The table below lists the net spin moments per atom of 11 crystals that contain fluorine, calculated with r2SCAN in VASP 6.6.1. The geometries come from an earlier relaxation with PBE+U. The mean atomic mass is not a result of the calculations. It follows directly from the chemical formula.

| crystal | net moment per atom (μB) | mean atomic mass (u) |
|---|---|---|
| Rb2MnHgF6 (I4/mmm) | 0.000 | 54.0 |
| Cs3Fe2F7 (I4/mmm) | 0.000 | 53.6 |
| Cs3FeCo2F9 (P6_3/mmc) | 0.667 | 49.6 |
| MnNiAg2F7 (Imma) | 0.545 | 42.0 |
| CsFeCuF6 (C2/c) | 0.000 | 40.7 |
| CdNiCuF6 (P-31c) | 0.333 | 38.7 |
| Cr3PbO4F6 (Fm-3m) | 0.429 | 38.7 |
| FeSb2F12 (I-42d) | 0.267 | 35.2 |
| NaCo3F7 (C2/c) | 0.818 | 30.3 |
| CaFeCuF7 (C2/c) | 0.000 | 29.2 |
| K2NiF5 (C2/m) | 0.000 | 29.0 |

The mean atomic mass and the net spin moment per atom do not appear to be related in any clear way for these crystals.